## Films that contain oxygen, calculated electron affinity, minimum direct gap and ionisation energy

The table below lists the electron affinity, minimum direct gap and ionisation energy of 12 films that contain oxygen, calculated with PBE+D3(BJ) in GPAW 26.7.0. The geometries used were taken from prior relaxations with PBEsol.

\begin{tabular}{lrrrrr}
\hline
crystal & crystal structure & film & electron affinity (eV) & minimum direct gap (eV) & ionisation energy (eV) \\
\hline
SiO2(110) & C222\_1 & 4.3 Å & 2.81 & 5.51 & 8.32 \\
Al2O3(0001) & R-3c & 8.7 Å & 1.75 & 4.89 & 6.62 \\
SiGeO4(001) & P2\_1/c & 4.7 Å & 3.67 & 4.35 & 8.01 \\
Al3GaO6(11-20) & R-3 & 4.8 Å & 4.01 & 2.99 & 6.91 \\
Si2SO3(0001) & – & 7 Å, S at the surface & 4.21 & 2.93 & 7.15 \\
NaHO(010) & P2\_1/m & 6.7 Å & 1.48 & 2.79 & 4.14 \\
Ga2O3(100) & C2/m & 17.9 Å & 4.96 & 2.20 & 7.15 \\
SnO2(100) & rutile & 4.8 Å & 5.97 & 1.94 & 7.78 \\
MgPbO2(100) & P4/nmm & 6.0 Å & 3.01 & 1.60 & 4.57 \\
MgSnO2(010) & P2\_1/m & 5.3 Å & 2.92 & 1.53 & 4.44 \\
Sb2PClO(100) & P4/nmm & 3.9 Å & 3.86 & 0.81 & 4.67 \\
SrCaO2(11-20) & P-6m2 & 3.4 Å & 1.14 & 0.74 & 1.74 \\
\hline
\end{tabular}

Of all entries, SiO2(110) had the largest minimum direct gap (5.51 eV) and SrCaO2(11-20) the smallest (0.74 eV). As a rule, where the ionisation energy was higher, the minimum direct gap was larger too. SnO2(100) and Al2O3(0001) went against this trend. SnO2(100) had the higher ionisation energy of the two (7.78 eV against 6.62 eV), yet its minimum direct gap was smaller: 1.94 eV against 4.89 eV. Of the entries, 3 contain silicon. Their mean minimum direct gap was 4.26 eV, against 2.17 eV for the others.